**Crystals of space group P3m1 that contain nitrogen and their calculated maximum zone-centre phonon frequency without LO shift and lattice parameter a**

Calculations with the unnamed plane-wave code at the HSE06 level supply the maximum zone-centre phonon frequency without LO shift and lattice parameter a of the 9 crystals of space group P3m1 that contain nitrogen assembled in the table.

```
crystal    max. phonon at Γ, no LO shift (cm⁻¹)  a (Å)
AlIn3Sb3N                                519.87   4.29
NbGaN2                                   633.54   3.18
HfCuN2                                   649.05   3.25
ZrCdN2                                   658.94   3.34
HfCdN2                                   673.18   3.31
MgZrN2                                   683.38   3.27
HfZnN2                                   712.17   3.25
MgVN2                                    721.65   3.01
AlB3As3N                                 935.02   3.33
```

Across the table, the maximum zone-centre phonon frequency without LO shift and the lattice parameter a appear largely unrelated.